We calculated the lattice parameter a and degree of spin polarisation near the Fermi level of 17 crystals with the Heusler structure with PBEsol, using VASP. The results are summarized in the table.

| crystal | a (Å) | degree of spin polarisation (%) |
|---|---|---|
| Co2NiSi | 5.487 | 54 |
| CoNi2Si | 5.514 | 53 |
| VCo2Ge | 5.691 | 20 |
| V2MnSi | 5.777 | 36 |
| Mn2AlW | 5.835 | 67 |
| ZnFe2Ru | 5.839 | 57 |
| AlCo2Ag | 5.845 | 68 |
| VFe2Sn | 5.901 | 76 |
| InCo2Ge | 5.971 | 16 |
| Ni2MoSn | 6.052 | 34 |
| MnGaPd2 | 6.098 | 21 |
| NiRh2Sn | 6.109 | 69 |
| CoW2Mo | 6.123 | 20 |
| FeOs2Sn | 6.186 | 24 |
| LuMnRh2 | 6.297 | 44 |
| TbZn2Ge | 6.625 | 76 |
| ErYCu2 | 6.826 | 62 |

The lattice parameter a is largest for ErYCu2 and smallest for Co2NiSi, with values of 6.826 Å and 5.487 Å. In this table, the lattice parameter a and the degree of spin polarisation near the Fermi level show no clear relation to each other. The crystals MnGaPd2 and NiRh2Sn have nearly the same lattice parameter a (6.098 Å and 6.109 Å), but clearly different values of the degree of spin polarisation near the Fermi level: 21 % and 69 %.